## Calculated elastic constant C11, mean nearest-neighbour distance, elastic constant C44 and elastic constant C33 of crystals of space group P-4m2 that contain oxygen

The table below gathers 10 crystals of space group P-4m2 that contain oxygen and gives their elastic constant C11, mean nearest-neighbour distance, elastic constant C44 and elastic constant C33, all calculated with SevenNet-0 in SevenNet.

| crystal | C11 (GPa) | mean nearest-neighbour distance (Å) | C44 (GPa) | C33 (GPa) |
|---|---|---|---|---|
| MgZnO2 | 199.1 | 1.997 | 69 | 144.3 |
| HfTaO4 | 292.4 | 2.045 | 28 | 253.4 |
| ZrHfNb2O8 | 264.4 | 2.051 | 15 | 196.3 |
| MgZnCd2O4 | 159.5 | 2.069 | 43 | 129.6 |
| ZrNbO4 | 261.2 | 2.063 | 21 | 182.5 |
| Rb3K3Cu2O2 | 33.6 | 2.956 | 10 | 33.7 |
| Hf3WO8 | 323.1 | 2.090 | 15 | 205.0 |
| ZnCdO2 | 162.0 | 2.072 | 41 | 138.1 |
| Rb3K3Ag2O2 | 36.0 | 2.953 | 10 | 36.2 |
| Zr2HfMoO8 | 329.5 | 2.110 | 13 | 239.7 |

Of all the crystals listed, Rb3K3Cu2O2 has the largest mean nearest-neighbour distance, namely 2.956 Å, and MgZnO2 the smallest, namely 1.997 Å. Broadly speaking, a larger mean nearest-neighbour distance goes hand in hand with a lower elastic constant C44 in this table.

Not every crystal follows suit. Although ZnCdO2 exceeds ZrHfNb2O8 in mean nearest-neighbour distance, with 2.072 Å against 2.051 Å, its elastic constant C44 of 41 GPa is higher than that of ZrHfNb2O8, which is 15 GPa. Hf3WO8 and ZnCdO2 are almost identical in mean nearest-neighbour distance, at 2.090 Å and 2.072 Å, yet their elastic constant C44 differs clearly: 15 GPa against 41 GPa.